## Calculated substitution energy and maximum gap near the Fermi level of lithium-doped crystals

For this report, the substitution energy and maximum gap near the Fermi level of 11 lithium-doped crystals were calculated with r2SCAN using VASP, and the results are collected in the following table.

```
crystal       crystal structure                      defect  substitution energy (eV)  max. gap near the Fermi level (eV)
MgO                   rock salt  Li-doped, cell of 32 atoms                      3.80                               5.918
PbTiO3                     P4mm  Li-doped, cell of 30 atoms                      8.40                               1.216
KNa4Cl5                    R-3m  Li-doped, cell of 30 atoms                      0.20                               5.896
Mg3Zn2CdO6                 P31m  Li-doped, cell of 36 atoms                      1.11                               2.189
Zn3Ga2Se6                    R3  Li-doped, cell of 33 atoms                      0.21                               1.673
ZnCd3Se4                  P-43m  Li-doped, cell of 32 atoms                      0.20                               1.351
Mg2Zn2SiGeS8               C2/m  Li-doped, cell of 28 atoms                      0.09                               0.230
NaNO3                      R-3c  Li-doped, cell of 40 atoms                     -0.03                               3.547
Mg3Sb2                    P-3m1  Li-doped, cell of 45 atoms                      0.14                               0.562
MgSiN2                     R-3m  Li-doped, cell of 28 atoms                      1.69                               5.292
ZnAg2I4                  Pmn2_1  Li-doped, cell of 28 atoms                     -0.23                               2.635
```

Comparing the maximum gap near the Fermi level with the substitution energy, no clear relation between the two can be seen for these crystals. In terms of maximum gap near the Fermi level, Li-doped MgO and Li-doped KNa4Cl5 are almost the same (5.918 eV against 5.896 eV), whereas their substitution energy is clearly different (3.80 eV against 0.20 eV).